The table lists volume per atom, formation energy and lattice parameter c for 7 crystals of space group P-4m2. We compute every value with optB86b-vdW, running VASP 6.6.1.

| crystal | volume per atom (Å³) | formation energy (eV/atom) | c (Å) |
|---|---|---|---|
| B2AsN | 9.6 | 0.017 | 4.30 |
| ZrNbO4 | 10.9 | −3.122 | 5.10 |
| ZrTiO4 | 10.6 | −3.380 | 5.18 |
| ZrHfO4 | 11.1 | −3.727 | 5.19 |
| ZrGeO4 | 10.7 | −2.528 | 5.41 |
| SiGe2Pb | 26.9 | 0.243 | 6.12 |
| Ge2SnPb | 31.3 | 0.165 | 6.31 |

If we scan the lattice parameter c column, Ge2SnPb comes out on top and B2AsN ends up at the bottom. The table shows a clear tendency. Crystals whose lattice parameter c is larger mostly have a volume per atom that is larger too. Take ZrTiO4 and ZrNbO4. The lattice parameter c of ZrTiO4 is larger, 5.18 Å against 5.10 Å, but its volume per atom, 10.6 Å³, is smaller than that of ZrNbO4, 10.9 Å³. Averaging the lattice parameter c over the 3 crystals that contain germanium gives 5.95 Å. Over the remaining crystals it gives 4.94 Å.